# Nitrogen-doped crystals compared by substitution energy, maximum gap near the Fermi level, change in volume per atom and distance to the site's neighbours

We calculated the substitution energy, maximum gap near the Fermi level, change in volume per atom and distance to the site's neighbours of 7 nitrogen-doped crystals with r2SCAN+rVV10, using the unnamed plane-wave code, and collected the results in the table below.

```
crystal    crystal structure                     defect  substitution energy (eV)  max. gap near the Fermi level (eV)  change in volume (%)  mean distance to neighbours (Å)
SiO2                P4_2/mnm  N-doped, cell of 24 atoms                      4.70                               4.589                  0.92                            1.805
LuScAl2O6              P-3m1  N-doped, cell of 30 atoms                      6.09                               3.894                  0.74                            1.866
Li3AsO4               Pmn2_1  N-doped, cell of 32 atoms                      5.23                               2.563                  0.98                            1.960
TaNbO5                    Pm  N-doped, cell of 28 atoms                      5.28                               1.350                 -0.06                            1.990
MoO3                  P2_1/m  N-doped, cell of 32 atoms                      4.53                               1.463                  0.36                            1.990
HfS2               CdI2 type  N-doped, cell of 27 atoms                      1.81                               1.449                 -2.72                            2.042
ScZrAgSe4               Imma  N-doped, cell of 56 atoms                      1.37                               0.530                 -1.98                            2.130
```

Of all the crystals listed, N-doped LuScAl2O6 has the highest substitution energy at 6.09 eV, while N-doped ScZrAgSe4 has the lowest at 1.37 eV. On the whole, the distance to the site's neighbours goes down as the substitution energy goes up: where the substitution energy is higher, the distance to the site's neighbours is mostly smaller. The trend does not hold for N-doped TaNbO5 and N-doped SiO2. The substitution energy is 5.28 eV for N-doped TaNbO5 and 4.70 eV for N-doped SiO2, while the distance to the site's neighbours is 1.990 Å for N-doped TaNbO5, which is larger than the 1.805 Å of N-doped SiO2.

Defect energies are given for neutral defects, with atoms exchanged with the pure elements.